The volume per atom, Poisson's ratio, formation energy and Young's modulus given here for 6 crystals of space group P-6m2 that contain sulfur were calculated, with PET-MAD-S 1.6+D3(BJ) as the method and UPET as the code.

| crystal | volume per atom (Å³) | Poisson's ratio | formation energy (eV/atom) | Young's modulus (GPa) |
|---|---|---|---|---|
| Ga4Se3S | 23.564 | 0.2543 | −0.720 | 53.29 |
| In2SeS | 27.665 | 0.2781 | −0.709 | 40.95 |
| WMoSe2S2 | 19.155 | 0.2047 | −0.871 | 106.29 |
| Y4As2S3 | 25.358 | 0.2841 | −1.950 | 91.44 |
| W2TeS3 | 19.491 | 0.2280 | −0.730 | 109.69 |
| Al4Se3S | 24.070 | 0.2578 | −0.864 | 46.54 |

The highest Young's modulus belongs to W2TeS3, at 109.69 GPa. The lowest belongs to In2SeS, at 40.95 GPa. In most cases, the crystal with the higher Young's modulus has the smaller volume per atom. An example that does not fit is Y4As2S3, whose Young's modulus (91.44 GPa) is higher than that of Ga4Se3S (53.29 GPa), although its volume per atom (25.358 Å³) is larger than that of Ga4Se3S (23.564 Å³).